Computed mean nearest-neighbour distance and transverse speed of sound for crystals of space group C2/m

We calculated the mean nearest-neighbour distance and transverse speed of sound of 11 crystals of space group C2/m with PBE, using the unnamed plane-wave code, and collected the results in this table.

| crystal | mean nearest-neighbour distance (Å) | transverse speed of sound (km/s) |
|---|---|---|
| Na2LiBi3S6 | 2.8405 | 2.12 |
| Nb3Cr2N5 | 2.1016 | 4.11 |
| AgAuPd2 | 2.8477 | 1.88 |
| Sc2AlN3 | 2.1515 | 6.11 |
| K2MgSnF6 | 2.2844 | 2.27 |
| TiNbV2O8 | 1.9616 | 4.54 |
| LiCuO2 | 1.9245 | 3.00 |
| ZnSiO3 | 1.8060 | 3.53 |
| NbVW2 | 2.7014 | 2.32 |
| CaBe2AsP | 2.3896 | 4.06 |
| BaCa5 | 3.9453 | 1.88 |

On the whole, a larger mean nearest-neighbour distance goes along with a lower transverse speed of sound in this table. Compare Sc2AlN3 with ZnSiO3. Although the mean nearest-neighbour distance of Sc2AlN3 is larger (2.1515 Å against 1.8060 Å), its transverse speed of sound is higher, at 6.11 km/s against 3.53 km/s. A further case is Nb3Cr2N5 compared with LiCuO2. With 2.1016 Å against 1.9245 Å, the mean nearest-neighbour distance of Nb3Cr2N5 is larger, yet its transverse speed of sound is higher: 4.11 km/s for Nb3Cr2N5 and 3.00 km/s for LiCuO2.